## Calculated band gap, density of states near the Fermi level, work function and mean nearest-neighbour distance for films with (11-20) faces

Below are 6 films with (11-20) faces. For each one, the table gives band gap, density of states near the Fermi level, work function and mean nearest-neighbour distance. The values come from AM05 calculations in SIESTA 5.4.2.

```
crystal	crystal structure	film	band gap (eV)	DOS within 0.2 eV of the Fermi level (states/eV per atom)	work function (eV)	mean nearest-neighbour distance (Å)
Cd2NF(11-20)	R-3m	5.2 Å	0.0	0.51	4.3	2.26
AlCoRh(11-20)	P3m1	5.4 Å	0.0	1.30	4.2	2.42
Sr5Al3Ga5In2(11-20)	–	11 Å, In at the surface	0.0	0.81	3.4	2.84
SrAlGa(11-20)	–	11 Å, Al at the surface	0.0	0.89	3.2	2.83
ZrHf(11-20)	WC type	4.8 Å	0.0	1.35	2.6	2.94
Sr5Al3Ga5Cd2(11-20)	–	11 Å, Cd at the surface	0.0	0.71	3.3	2.83
```

Sort the crystals by mean nearest-neighbour distance. The work function then mostly falls along the list. So a larger mean nearest-neighbour distance tends to go with a smaller work function. Sr5Al3Ga5In2(11-20) and SrAlGa(11-20) are one exception. The mean nearest-neighbour distance of Sr5Al3Ga5In2(11-20) is larger (2.84 Å against 2.83 Å). But its work function is larger (3.4 eV against 3.2 eV).